We calculated the mean nearest-neighbour distance and surface energy of 13 films that contain aluminium with MACE-MPA-0, using MACE, and collected the results in the table below.

| crystal | crystal structure | film | mean nearest-neighbour distance (Å) | surface energy (J/m²) |
|---|---|---|---|---|
| Al6Ga(100) | C2/m | 14.1 Å | 2.7966 | 0.85 |
| AlIn2Sb3(11-20) | P3m1 | 4.5 Å | 2.7401 | 0.36 |
| AlGa2Sb3(100) | Imm2 | 8.8 Å | 2.6606 | 0.46 |
| Al4Ag(10-11) | R-3m | 5.0 Å | 2.5999 | 0.78 |
| Al3CuRu(110) | I4mm | 6.6 Å | 2.5530 | 1.26 |
| Al2NiRu(110) | P4/mmm | 8.4 Å | 2.5133 | 1.95 |
| NbAl2Ni(100) | I-4m2 | 7.5 Å | 2.4869 | 1.67 |
| Al5CoNi4(110) | P4/m | 18.3 Å | 2.4630 | 2.19 |
| Al2CoNi(100) | P2_1 | 13.7 Å | 2.4028 | 1.92 |
| AlP(110) | zinc blende | 3.8 Å | 2.3110 | 0.75 |
| Ti4Al2CN(10-10) | P-3m1 | 13.1 Å | 2.2373 | 2.55 |
| Al2O3(001) | C2/m | 22.0 Å | 1.7908 | 1.35 |
| AlBN2(010) | Pmc2_1 | 20.1 Å | 1.6564 | 2.26 |

Broadly speaking, the crystals whose surface energy is higher are the ones whose mean nearest-neighbour distance is smaller. The trend does not hold for Al2NiRu(110) and AlP(110). The surface energy is 1.95 J/m² for Al2NiRu(110) and 0.75 J/m² for AlP(110), while the mean nearest-neighbour distance is 2.5133 Å for Al2NiRu(110), which is larger than the 2.3110 Å of AlP(110). A further exception shows up for Al5CoNi4(110) and Al2O3(001). With 2.19 J/m² against 1.35 J/m², Al5CoNi4(110) has the higher surface energy of the two, while its mean nearest-neighbour distance (2.4630 Å) is larger than that of Al2O3(001) (1.7908 Å). Of all the crystals listed, Ti4Al2CN(10-10) has the highest surface energy at 2.55 J/m², while AlIn2Sb3(11-20) has the lowest at 0.36 J/m².